## Calculated density of states near the Fermi level and density of crystals that contain tin

For 11 crystals that contain tin, the density of states near the Fermi level and density were calculated with PBE, using VASP 6.6.1. The results are collected in the following table. The mean atomic mass listed in the table followed from the formula alone, not from the calculations.

| crystal | structure | mean atomic mass (u) | DOS within 0.2 eV of the Fermi level (states/eV per atom) | density (g/cm³) |
|---|---|---|---|---|
| CuPdSn2 | Pnnm | 102 | 0.38 | 8.44 |
| Ni3Cu3Sn2 | Pmm2 | 76 | 0.55 | 9.15 |
| CaZrIn3Sn3 | P4mm | 104 | 0.50 | 6.83 |
| Cu2SnP2Cl2 | Fmm2 | 54 | 0.33 | 3.95 |
| In2AuSn2 | C2/m | 133 | 0.44 | 8.59 |
| Si5Ge4Sn | R3m | 55 | 0.08 | 3.96 |
| In2NiSn | Heusler | 102 | 0.58 | 7.65 |
| MgSnSe2 | P4/mmm | 75 | 0.09 | 5.05 |
| SiSn3 | R3m | 96 | 0.08 | 4.95 |
| GeSn2C | P-4m2 | 81 | 0.18 | 5.92 |
| MgCdSn2Se4 | Cmmm | 86 | 0.15 | 5.69 |

The values of the density spanned the range between Cu2SnP2Cl2, with 3.95 g/cm³, and Ni3Cu3Sn2, with 9.15 g/cm³. Where the density was higher, the density of states near the Fermi level was mostly higher too. An exception was found in MgSnSe2 and Cu2SnP2Cl2. Although the density was higher for MgSnSe2 (5.05 g/cm³) than for Cu2SnP2Cl2 (3.95 g/cm³), the density of states near the Fermi level of MgSnSe2 was lower: 0.09 states/eV per atom against 0.33 states/eV per atom. Splitting the table into the 3 crystals that contain indium and the rest gave mean values of the density of 7.69 g/cm³ and 5.89 g/cm³, respectively. For Cu2SnP2Cl2 and Si5Ge4Sn, the density was almost the same (3.95 g/cm³ and 3.96 g/cm³), while the density of states near the Fermi level was not (0.33 states/eV per atom and 0.08 states/eV per atom).

It is common for PBE to overestimate volumes slightly, so the densities obtained were expected to be slightly low.